## Lattice parameter c and mean nearest-neighbour distance for crystals of space group P6_3/mcm that contain silicon

The lattice parameter c and mean nearest-neighbour distance given below for 10 crystals of space group P6_3/mcm that contain silicon were obtained from PBEsol calculations performed with GPAW 26.7.0.

| crystal | c (Å) | mean nearest-neighbour distance (Å) |
|---|---|---|
| Hf5Si3 | 5.454 | 2.700 |
| Zr3Ta2Si3 | 5.347 | 2.690 |
| Zr3Ti2Si3 | 5.269 | 2.684 |
| Zr3W2Si3 | 5.231 | 2.662 |
| Hf3W2Si3 | 5.196 | 2.643 |
| Nb5Si3 | 5.220 | 2.593 |
| Ti2Nb3Si3 | 5.073 | 2.584 |
| Ti3W2Si3 | 5.096 | 2.534 |
| Ti3V2Si3 | 4.900 | 2.517 |
| Mn5Si3 | 4.543 | 2.288 |

The lattice parameter c ranges from 4.543 Å for Mn5Si3 to 5.454 Å for Hf5Si3. The lattice parameter c and the mean nearest-neighbour distance are positively correlated in this set, in that a larger lattice parameter c usually goes together with a larger mean nearest-neighbour distance. Nb5Si3 and Hf3W2Si3 depart from this trend: Nb5Si3 has the larger lattice parameter c (5.220 Å against 5.196 Å), yet its mean nearest-neighbour distance is smaller (2.593 Å against 2.643 Å). Replacing one element by the one below it in the same group does not shift the lattice parameter c in a single direction: Ti3W2Si3 5.096 Å, Zr3W2Si3 5.231 Å, Hf3W2Si3 5.196 Å.